Here are 8 crystals of four elements, each with its mean nearest-neighbour distance and effective hole mass. None of these numbers is measured. They come from PBE calculations that I ran in SIESTA.

| crystal | structure | mean nearest-neighbour distance (Å) | hole mass (mₑ) |
|---|---|---|---|
| YSc5InN7 | Cm | 2.2497 | 0.5 |
| Cd2AgBiO4 | Pmc2_1 | 2.2034 | 2.5 |
| TaNbAg2O6 | P4/m | 2.1187 | 0.8 |
| AlGa2In3N6 | Cm | 2.0095 | 0.2 |
| YSc2InN4 | Cmme | 2.2846 | 0.3 |
| Mg6Zn3CdO10 | Pm | 2.1409 | 1.1 |
| Al2Ga2AsP3 | Pm | 2.4032 | 0.3 |
| Li2ScSbS4 | C2/m | 2.6486 | 0.6 |

If I sort the table by mean nearest-neighbour distance, Li2ScSbS4 comes out on top at 2.6486 Å and AlGa2In3N6 at the bottom at 2.0095 Å. Knowing the mean nearest-neighbour distance of a crystal in this table does not help much in guessing its effective hole mass.

Whether each of these crystals can be made is not something these calculations reveal, and some of them are known only on paper.